All values of lattice parameter a and lattice parameter b in this table come from r2SCAN calculations performed with the unnamed code on 8 crystals of space group P2/m that contain nitrogen.

```
crystal,a (Å),b (Å)
TiCrMo2N4,5.047,2.95
Sc4Al3InN8,5.388,3.08
Sc4Al2GaInN8,5.396,3.10
Sc4AlGa2InN8,5.469,3.10
Hf2TiCrN4,5.273,3.11
Mg3Zn3N4,5.418,3.42
Sr3Mg3N4,5.803,3.89
La4N3F3,6.405,3.93
```

- With 6.405 Å, La4N3F3 shows the largest lattice parameter a in the table, while the smallest lattice parameter a, 5.047 Å, belongs to TiCrMo2N4.
- Moving to entries with a larger lattice parameter a, one usually finds that the lattice parameter b is larger as well.
- One deviation concerns Sc4Al2GaInN8 and Hf2TiCrN4, where the lattice parameter a is larger for Sc4Al2GaInN8 (5.396 Å, compared with 5.273 Å for Hf2TiCrN4) but the lattice parameter b of Sc4Al2GaInN8 (3.10 Å) is smaller than that of Hf2TiCrN4 (3.11 Å).